**Crystals that contain silver: Fermi velocity and density of states near the Fermi level**

We calculated the Fermi velocity and density of states near the Fermi level of 9 crystals that contain silver with rSCAN, using GPAW 26.7.0, and the results are listed below. The geometries come from an earlier relaxation with PBEsol.

```
crystal             mean Fermi velocity (×10⁵ m/s)  DOS within 0.2 eV of the Fermi level (states/eV per atom)
AgRu (P4/mmm)                                  3.9                                                       1.29
Li2AlAg (F-43m)                               10.6                                                       0.30
Ag3Bi (Cu3Au type)                            11.3                                                       0.28
Ag3Sn (Cu3Au type)                            12.4                                                       0.28
InAg3 (P-3m1)                                 11.3                                                       0.28
AgAu (Pmmn)                                   11.5                                                       0.27
AlAg (P4/nmm)                                 10.2                                                       0.24
ZnAg (P4/mmm)                                 15.0                                                       0.23
ZnAg (CsCl type)                              14.7                                                       0.23
```

On the whole, a higher Fermi velocity goes with a lower density of states near the Fermi level in this table. Expect some exceptions. An example that breaks the pattern: Ag3Sn (Fermi velocity 12.4 ×10⁵ m/s, density of states near the Fermi level 0.28 states/eV per atom) and AlAg (Fermi velocity 10.2 ×10⁵ m/s, density of states near the Fermi level 0.24 states/eV per atom). Although the Fermi velocity of Ag3Sn is higher, its density of states near the Fermi level is higher.